For 11 crystals of space group Pmm2 that contain phosphorus, the table reports the effective electron mass, lattice parameter a and effective hole mass as calculated with LDA in CP2K 2026.2.

| crystal | electron mass (mₑ) | a (Å) | hole mass (mₑ) |
|---|---|---|---|
| B4PN3 | 0.29 | 2.653 | 0.45 |
| B4SbAsP2 | 0.30 | 3.334 | 0.27 |
| Al2GaBP4 | 0.41 | 3.627 | 0.29 |
| Al3BAs2P2 | 0.36 | 3.703 | 0.30 |
| Al5GaAsP5 | 0.31 | 3.862 | 0.32 |
| Al5GaAs3P3 | 0.33 | 3.910 | 0.26 |
| Ga4As3P | 0.04 | 3.939 | 0.12 |
| AlGa3SbP3 | 0.17 | 3.941 | 0.19 |
| Al4SbAsP2 | 0.27 | 3.992 | 0.36 |
| Ga2In2AsP3 | 0.05 | 3.994 | 0.11 |
| Al2In2SbAsP2 | 0.10 | 4.108 | 0.15 |

In most pairs of crystals, the one with the larger lattice parameter a has the smaller effective electron mass. Al3BAs2P2 runs against this trend. Its lattice parameter a is larger than that of B4PN3 (3.703 Å against 2.653 Å), yet its effective electron mass is larger (0.36 mₑ against 0.29 mₑ).

The calculations leave open whether all of these crystals can be made, and some of them exist only on paper.